Change in volume per atom, density of states near the Fermi level and distance to the site's neighbours of point defects in crystals that contain selenium

Each row is one of 10 point defects in crystals that contain selenium. The columns give change in volume per atom, density of states near the Fermi level and distance to the site's neighbours. Every value was calculated with PBE+D3(BJ), using VASP.

```
crystal    crystal structure                                             defect  change in volume (%)  DOS within 0.4 eV of the Fermi level (states/eV per atom)  mean distance to neighbours (Å)
MoTeSe                    Pm                                           12.5% Sb                 2.734                                                      0.417                            2.929
ZrTiSe4                 P2/m  6.25% Bi, −1.5% biaxial strain in the (100) plane                 1.904                                                      0.430                            3.004
TiSnSe4                P-3m1                                           6.25% Bi                 0.956                                                      0.365                            3.089
NbWSe2S2               P-6m2                                           11.1% Sb                 1.149                                                      0.447                            2.686
NbW3Se4S4               P3m1                                            8.33% P                -0.520                                                      0.224                            2.439
Hf2TiSe6                C2/m                                           16.7% In                 0.471                                                      0.235                            2.741
Pt2TeSe2S               P3m1                         As-doped, cell of 24 atoms                 0.644                                                      0.279                            2.536
PtTeSe                  P3m1                                            16.7% P                -1.668                                                      0.295                            2.451
ReMo3Se8                Pmm2                         In-doped, cell of 24 atoms                 2.388                                                      0.548                            2.677
TaWSe2S2                P3m1                                            12.5% P                 0.029                                                      0.362                            2.439
```

Sorting by change in volume per atom roughly sorts by density of states near the Fermi level too. The crystals with a larger change in volume per atom mostly show a higher density of states near the Fermi level. MoTeSe with 12.5% Sb goes against this trend. Its change in volume per atom is larger than that of NbWSe2S2 with 11.1% Sb, 2.734 % against 1.149 %. Yet its density of states near the Fermi level is lower, 0.417 states/eV per atom against 0.447 states/eV per atom. One more case is Hf2TiSe6 with 16.7% In against PtTeSe with 16.7% P. For change in volume per atom, Hf2TiSe6 with 16.7% In has 0.471 % and PtTeSe with 16.7% P has -1.668 %. For density of states near the Fermi level, Hf2TiSe6 with 16.7% In has 0.235 states/eV per atom and PtTeSe with 16.7% P has 0.295 states/eV per atom. Hf2TiSe6 with 16.7% In thus combines the larger change in volume per atom with the lower density of states near the Fermi level. The highest density of states near the Fermi level belongs to In-doped ReMo3Se8, at 0.548 states/eV per atom. The lowest belongs to NbW3Se4S4 with 8.33% P, at 0.224 states/eV per atom.